We calculated the band gap and effective electron mass of 9 crystals of three elements with LDA, running the calculations in CP2K. The table gathers the results.

```
crystal,band gap (eV),electron mass (mₑ)
Ga2TeSe (P6_3mc),0.302,0.083
CdSnO3 (C2/m),0.469,0.126
Al5Sb4As (R3m),0.538,0.126
Mg5Se4S (R3m),2.318,0.185
Y2Ga5N7 (R-3m),0.799,0.261
MgAs2O6 (C2/m),2.346,0.423
NaScO2 (R-3m),4.053,1.057
Ca2IBr3 (P-6m2),3.156,1.142
Sc4N3F3 (C2),1.761,1.885
```

In this table, effective electron mass and band gap tend to move in the same direction, with a larger effective electron mass in most cases pairing with a larger band gap. The trend breaks for Sc4N3F3 and MgAs2O6: Sc4N3F3 has a larger effective electron mass (1.885 mₑ, against 0.423 mₑ for MgAs2O6), but the band gap of Sc4N3F3 is smaller, at 1.761 eV against 2.346 eV. Start by finding the ends of the range. Sc4N3F3 has the largest effective electron mass in the table, 1.885 mₑ, and Ga2TeSe has the smallest effective electron mass, 0.083 mₑ. Band gaps calculated with LDA are usually smaller than measured ones.